# Point defects in crystals that contain hydrogen: change in volume per atom and distance to the site's neighbours

Listed below are 12 point defects in crystals that contain hydrogen with their change in volume per atom and distance to the site's neighbours, all calculated in VASP 6.6.1 with PBE.

```
crystal      crystal structure                                                                defect  change in volume (%)  mean distance to neighbours (Å)
Zr2HCl                   P-4m2                                            Hf-doped, cell of 32 atoms                  -0.2                             1.98
Na5H7Se4O18                P-1                                             S-doped, cell of 34 atoms                  -2.1                             1.50
Li4H3BrO3               P2_1/m                                                              6.25% Co                   0.0                             2.15
TiH2                  fluorite                                            Bi-doped, cell of 24 atoms                   9.4                             2.47
CaHClO                  P6_3mc                                                                 25% P                  13.3                             1.42
BaTiH2Se2                 Pmm2                                             P-doped, cell of 24 atoms                  -0.9                             2.70
CrInH2O4                    Pm                                            Hg-doped, cell of 32 atoms                   1.4                             2.35
Sr2H3I                   P-3m1                                             S-doped, cell of 24 atoms                  -4.4                             3.71
Sr2CoH6                  Fm-3m                                            Sb-doped, cell of 36 atoms                   4.0                             2.83
InHF2                   P4/mmm                                                               6.25% O                   0.4                             2.15
La2H5                 I4_1/amd                                                                 10% F                   0.7                             2.66
YHSe                     P-6m2  Zr-doped, +0.5% biaxial strain in the (0001) plane, cell of 24 atoms                  -1.1                             2.07
```

Sorting the table by distance to the site's neighbours leaves the change in volume per atom without a clear pattern. CaHClO with 25% P has the largest change in volume per atom in the table (13.3 %). The smallest belongs to S-doped Sr2H3I (-4.4 %).